# Calculated distance to the site's neighbours and change in volume per atom for point defects in crystals that contain copper

Calculated distance to the site's neighbours and change in volume per atom of 9 point defects in crystals that contain copper. Method PBEsol, program Quantum ESPRESSO.

| crystal | crystal structure | defect | mean distance to neighbours (Å) | change in volume (%) |
|---|---|---|---|---|
| K4AlCuF8 | C2/m | 6.25% O | 1.77 | −3.45 |
| NiCu | CsCl type | 12.5% Ge | 2.40 | 0.75 |
| CaCu2O2 | I4_1/amd | 12.5% Co | 1.78 | 4.18 |
| Al3Cu2 | P-3m1 | Pt-doped, cell of 30 atoms | 2.63 | 0.82 |
| Cu2ZnSnS4 | I-42m | 25% Mn | 2.34 | 3.09 |
| CuRh2Se4 | spinel | 3.12% As | 2.39 | −0.45 |
| CuAu2Sn3 | P6_3/mmc | 25% Ga | 2.79 | 0.82 |
| CoCu5 | P-3m1 | 5% Pd | 2.54 | 1.67 |
| CaCuP | P6_3/mmc | 12.5% Ge | 2.36 | 1.64 |

Change in volume per atom ranges from −3.45 % for K4AlCuF8 with 6.25% O to 4.18 % for CaCu2O2 with 12.5% Co. In this table, distance to the site's neighbours does not follow change in volume per atom in any clear way.